Using VASP and PBEsol, the defect formation energy and density of states near the Fermi level were calculated for 7 nickel vacancies. The results are tabulated below.

| crystal | crystal structure | defect | defect formation energy (eV) | DOS within 0.4 eV of the Fermi level (states/eV per atom) |
|---|---|---|---|---|
| NiPt | P4/mmm | Ni vacancy, cell of 31 atoms | 1.152 | 1.5 |
| MnCo4Ni3 | P-4m2 | Ni vacancy (next to 8 Co, 2 Mn and 2 Ni), cell of 31 atoms | 2.045 | 1.3 |
| AlCoNiCu | I-4m2 | Ni vacancy, cell of 31 atoms | 1.366 | 1.1 |
| FeNi3 | Cu3Au type | Ni vacancy, cell of 31 atoms | 1.877 | 0.9 |
| Sr2Ni2SiGe | Pmm2 | Ni vacancy (next to 1 Ge and 2 Si), cell of 23 atoms | 1.082 | 0.8 |
| NaLaNi4Si2 | P-6m2 | Ni vacancy (site 2 of 2), cell of 31 atoms | 0.725 | 0.6 |
| Al5Ni3 | C2/m | Ni vacancy (site 1 of 2), cell of 31 atoms | 1.065 | 0.4 |

Crystals with a higher density of states near the Fermi level tend to have a higher defect formation energy as well, although the trend is not without exceptions. One departure concerns the Ni vacancy in NiPt and the Ni vacancy in FeNi3. The density of states near the Fermi level is 1.5 states/eV per atom for the Ni vacancy in NiPt and 0.9 states/eV per atom for the Ni vacancy in FeNi3, while the defect formation energy is 1.152 eV and 1.877 eV respectively, so the defect formation energy of the Ni vacancy in NiPt is lower despite the higher density of states near the Fermi level. Among the crystals listed, the Ni vacancy in NiPt has the highest density of states near the Fermi level, at 1.5 states/eV per atom, while the Ni vacancy in Al5Ni3 has the lowest, at 0.4 states/eV per atom.

The defects are neutral, and their energies refer to atoms exchanged with the pure elements.